VASP calculations with PBE gave the formation energy and volume per atom of the 9 crystals of space group P2_1/m in the table.

| crystal | formation energy (eV/atom) | volume per atom (Å³) |
|---|---|---|
| Rb6FeSb3 | -0.248 | 41.33 |
| TbDy2CoAu2 | -0.625 | 22.62 |
| LaGaFe2Sn2 | -0.279 | 19.79 |
| Co2SeS | -0.247 | 16.49 |
| WMo | -0.001 | 15.99 |
| Pd2SiGe | -0.489 | 15.84 |
| Ti3PtSi4 | -0.623 | 15.00 |
| Co2SiGe | -0.358 | 12.46 |
| CaMgH4 | -0.347 | 10.73 |

A plot of formation energy against volume per atom for these crystals would show scatter rather than a trend.